For 9 crystals of three elements, we calculated the minimum direct gap and effective hole mass. The calculations used WC and were carried out in Quantum ESPRESSO. A separate method, PBE, was used to relax the structures first. The mean atomic mass is not a computed result. It follows directly from each formula.

```
crystal,minimum direct gap (eV),hole mass (mₑ),mean atomic mass (u)
LaScO3 (P3m1),3.625,1.890,46
LiGaS2 (I-42d),2.669,0.561,35
CdPbTe2 (P3m1),0.642,0.771,144
Na2ZnTe2 (P2_1/c),1.617,0.438,73
YScO3 (R-3c),3.706,0.761,36
LaScO3 (C2/m),3.845,1.829,46
YGaO3 (R-3c),3.618,1.162,41
NaS2N (Imm2),0.811,2.540,25
TlReS4 (I4_1/amd),1.094,0.776,86
```

Of all the crystals here, NaS2N has the largest effective hole mass, at 2.540 mₑ. Na2ZnTe2 has the smallest, at 0.438 mₑ. In this table, the mean atomic mass and the effective hole mass show no clear relation.